## Comparing outward shift of the neighbours and defect formation energy in point defects in crystals that contain silicon

This table collects calculated values for 6 point defects in crystals that contain silicon. The properties shown are outward shift of the neighbours and defect formation energy, and every value comes from PET-OMat-S calculations in UPET 0.3.1.

| crystal | crystal structure | defect | mean outward shift of neighbours (Å) | defect formation energy (eV) |
|---|---|---|---|---|
| Co3NiSi8 | R-3m | Co vacancy (site 1 of 2), cell of 35 atoms | -0.08 | 2.38 |
| LaYPt4Si4 | Cmmm | Si-on-Pt antisite (site 1 of 2), cell of 30 atoms | -0.04 | 1.06 |
| WMoSi4 | C2/m | Mo vacancy, cell of 35 atoms | -0.04 | 3.99 |
| RuSi | P2_13 | Ru-on-Si antisite, cell of 32 atoms | 0.00 | 3.92 |
| PdRuSi4 | R-3m | Si-on-Pd antisite, cell of 24 atoms | 0.04 | 1.70 |
| SiC | R3m | C vacancy (site 1 of 5), cell of 39 atoms | 0.05 | 3.04 |

If we compare the defect formation energy with the outward shift of the neighbours, no clear pattern appears. Knowing one of them here does not tell us much about the other. The crystal with the largest outward shift of the neighbours is the C vacancy in SiC (0.05 Å), and the one with the smallest outward shift of the neighbours is the Co vacancy in Co3NiSi8 (-0.08 Å).